The table lists formation energies for 18 crystals of space group Pa-3, calculated with PBE+D3(BJ) in GPAW. Unlike the other columns, the mean atomic mass comes from the formula alone.

```
crystal,mean atomic mass (u),formation energy (eV/atom)
HfSe2,112.14,-1.05
RuS2,55.06,-0.78
TaS2,81.69,-0.77
PtAs2,114.97,-0.51
VSe2,69.63,-0.51
RhSe2,86.95,-0.43
FeSe2,71.26,-0.43
SiS2,30.74,-0.36
SnS2,60.94,-0.35
ZnSe2,74.44,-0.35
IrTe2,149.14,-0.26
PtS2,86.40,-0.25
NiTe2,104.63,-0.24
SnSe2,92.22,-0.17
GeS2,45.58,-0.13
BiSe2,122.31,-0.10
TaTe2,145.38,0.06
AsP2,45.62,0.14
```

The highest formation energy is found for AsP2 and the lowest formation energy for HfSe2, at 0.14 eV/atom and -1.05 eV/atom. In this set, the formation energy does not follow the mean atomic mass in any clear way. Replacing one element by the next in its group gives no steady trend in the formation energy: SiS2 -0.36 eV/atom, GeS2 -0.13 eV/atom, SnS2 -0.35 eV/atom.